Calculated defect formation energy and density of states near the Fermi level for thorium vacancies

Each of the 8 thorium vacancies in the table was calculated with r2SCAN in VASP, and the table gives the resulting defect formation energy and density of states near the Fermi level.

\begin{tabular}{lrrrr}
\hline
crystal & crystal structure & defect & defect formation energy (eV) & DOS within 0.4 eV of the Fermi level (states/eV per atom) \\
\hline
Th2Ni17 & P6\_3/mmc & Th vacancy (18-fold site), cell of 37 atoms & 5.84 & 1.114 \\
ThGaIr & P-62m & Th vacancy, cell of 26 atoms & 4.42 & 0.645 \\
ThAlRh & P-62m & Th vacancy, cell of 26 atoms & 3.90 & 0.675 \\
ThCu2 & P6/mmm & Th vacancy, cell of 35 atoms & 2.97 & 0.674 \\
Th3Al2 & P4/mbm & Th vacancy (6-fold site), cell of 29 atoms & 2.82 & 1.079 \\
Th3Y & Cu3Au type & Th vacancy, cell of 31 atoms & 1.95 & 1.497 \\
ThNi2 & cubic Laves & Th vacancy, cell of 23 atoms & -1.58 & 0.709 \\
ThPt2 & cubic Laves & Th vacancy, cell of 23 atoms & -3.54 & 0.534 \\
\hline
\end{tabular}

Among these crystals, the Th vacancy in Th3Y has the highest density of states near the Fermi level, 1.497 states/eV per atom, and the Th vacancy in ThPt2 has the lowest, 0.534 states/eV per atom. Within this set, there is no evident tendency linking defect formation energy with density of states near the Fermi level. The energies listed are those of neutral defects, where atoms are exchanged with the pure elements.